This table summarises the maximum zone-centre phonon frequency without LO shift and maximum atomic spin moment of 6 crystals of two elements. Each value comes from a PBE calculation run in SIESTA.

```
crystal   structure  max. phonon at Γ, no LO shift (cm⁻¹)  max. spin moment of an atom (μB)
Cu3Ru         Fm-3m                                   224                              1.18
CoPt      CsCl type                                   211                              1.99
CoCu2     CdI2 type                                   245                              1.59
VAg3     Cu3Au type                                   186                              2.92
Ni2Pd         P-3m1                                   241                              0.77
FeRu      CsCl type                                   154                              2.72
```

Crystals with a higher maximum zone-centre phonon frequency without LO shift generally have a smaller maximum atomic spin moment, although the trend is not without exceptions. Compare CoCu2 with Cu3Ru: the former has the higher maximum zone-centre phonon frequency without LO shift, at 245 cm⁻¹ against 224 cm⁻¹, but its maximum atomic spin moment of 1.59 μB is larger than the 1.18 μB of Cu3Ru. The largest maximum atomic spin moment in the table belongs to VAg3, at 2.92 μB, and the smallest to Ni2Pd, at 0.77 μB.